The following table gives calculated values of formation energy, mean nearest-neighbour distance and band gap for 14 crystals that contain zinc. All values were obtained with r2SCAN in VASP 6.6.1.

| crystal | formation energy (eV/atom) | mean nearest-neighbour distance (Å) | band gap (eV) |
|---|---|---|---|
| ZnGeN2 (R3m) | -0.168 | 1.87 | 0.0 |
| ZnAl4CdO8 (F-43m) | -2.825 | 1.94 | 3.9 |
| ZnPtO2 (R-3m) | -0.944 | 1.96 | 0.0 |
| MgZnO2 (I-42d) | -2.282 | 1.97 | 2.6 |
| Mg2Zn5O7 (R3m) | -2.008 | 1.97 | 1.5 |
| MgZnCd2O4 (Amm2) | -1.697 | 2.02 | 1.0 |
| Zn2C (P4_2/mnm) | 0.550 | 2.02 | 0.0 |
| Zn2BeS3 (Imm2) | -1.048 | 2.19 | 3.5 |
| Mg2ZnAs2P4 (P-42m) | -0.071 | 2.48 | 0.0 |
| Zn5SnTeSe5 (P3m1) | -0.517 | 2.49 | 0.0 |
| Mg2Zn3CdTe2Se4 (Cm) | -0.921 | 2.54 | 1.3 |
| NbZn2 (cubic Laves) | -0.222 | 2.64 | 0.0 |
| TiZn (CsCl type) | -0.234 | 2.71 | 0.0 |
| Zn3Ag3Pb2 (Pmm2) | 0.096 | 2.79 | 0.0 |

The formation energy is highest for Zn2C, at 0.550 eV/atom, and lowest for ZnAl4CdO8, at -2.825 eV/atom. A higher formation energy is, for the most part, accompanied by a smaller band gap. Zn2BeS3 departs from this tendency. Its formation energy is higher than that of Mg2Zn5O7 (-1.048 eV/atom against -2.008 eV/atom), yet its band gap is larger (3.5 eV against 1.5 eV). Of the crystals in the table, 5 contain oxygen. Their mean formation energy is -1.951 eV/atom, while that of the remaining crystals is -0.282 eV/atom.